This table gives calculated volume per atom and density of 14 crystals that contain gallium. The calculations were done with PBEsol in VASP. The mean atomic masses were not computed but derived from the formulas.

```
crystal            mean atomic mass (u)  volume per atom (Å³)  density (g/cm³)
NaGaSi2O6 (C2/c)                   24.5                 10.57              3.8
GaFe2BiO6 (R3)                     48.6                 10.70              7.5
Al2GaInN4 (P-6m2)                  36.8                 11.58              5.3
Y4AlGa3N8 (P3m1)                   44.0                 14.38              5.1
Al7GaCu4 (R3m)                     42.7                 15.65              4.5
Ga2GeS4 (I-4m2)                    48.6                 18.28              4.4
AlGaInP3 (P3m1)                    50.7                 21.92              3.8
Ga4SbP3 (Cm)                       61.7                 21.98              4.7
AlGa3Cd2S8 (C2)                    51.2                 22.11              3.8
Ga4Si2SeS (I-4)                    55.8                 22.11              4.2
Ga2In2SbP3 (Pmm2)                  73.0                 24.63              4.9
GdGa (R-3m)                       113.5                 24.69              7.6
Ga2CdSe4 (Aem2)                    81.1                 25.22              5.3
Ca2GaPb (Amm2)                     89.3                 28.30              5.2
```

Ca2GaPb and NaGaSi2O6 mark the two ends of the range in volume per atom, with 28.30 Å³ and 10.57 Å³. Mean atomic mass and volume per atom mostly change together, with higher mean atomic masses going along with larger volumes per atom. GaFe2BiO6 and Al7GaCu4 go against this. GaFe2BiO6 has the higher mean atomic mass (48.6 u against 42.7 u), yet its volume per atom, 10.70 Å³, is smaller than that of Al7GaCu4, 15.65 Å³. Whether every crystal listed here can actually be made is not settled by these calculations. Some of them are known only on paper.